**Crystals that contain titanium: calculated density, formation energy, elastic constant C12 and maximum zone-centre phonon frequency without LO shift**

For 8 crystals that contain titanium, the density, formation energy, elastic constant C12 and maximum zone-centre phonon frequency without LO shift listed here were calculated with SevenNet-0, using SevenNet.

```
crystal,structure,density (g/cm³),formation energy (eV/atom),C12 (GPa),"max. phonon at Γ, no LO shift (cm⁻¹)"
TiTaCo6,P4/mmm,10.22,-0.27,176.33,231
TiTa2Nb2MoN6,P-6,9.37,-0.86,230.83,566
TiTaPb2O6,P4/mmm,9.29,-2.24,103.38,556
Hf2TiP2O,I4/mmm,8.33,-1.54,156.42,537
TiCrCo2Sb2,R3m,7.49,-0.32,80.98,201
TiNbCrN3,P3m1,6.58,-1.01,212.18,619
TiAl2CoNi2,P3m1,6.29,-0.66,153.53,311
TiZnO3,R-3c,5.06,-2.36,186.01,720
```

The elastic constant C12 ranges from 80.98 GPa for TiCrCo2Sb2 to 230.83 GPa for TiTa2Nb2MoN6. In general, a higher maximum zone-centre phonon frequency without LO shift goes together with a higher elastic constant C12, though not in every case. One exception is TiTaPb2O6: its maximum zone-centre phonon frequency without LO shift is higher than that of TiTaCo6 (556 cm⁻¹ against 231 cm⁻¹), yet its elastic constant C12, 103.38 GPa, is lower than that of TiTaCo6, 176.33 GPa. Another counterexample involves TiZnO3 and TiTa2Nb2MoN6. The maximum zone-centre phonon frequency without LO shift of TiZnO3 is higher, at 720 cm⁻¹ against 566 cm⁻¹ for TiTa2Nb2MoN6, whereas its elastic constant C12, 186.01 GPa, is lower than that of TiTa2Nb2MoN6, 230.83 GPa. TiTa2Nb2MoN6 and TiTaPb2O6 have nearly the same maximum zone-centre phonon frequency without LO shift (566 cm⁻¹ and 556 cm⁻¹) but clearly different elastic constants C12 (230.83 GPa and 103.38 GPa).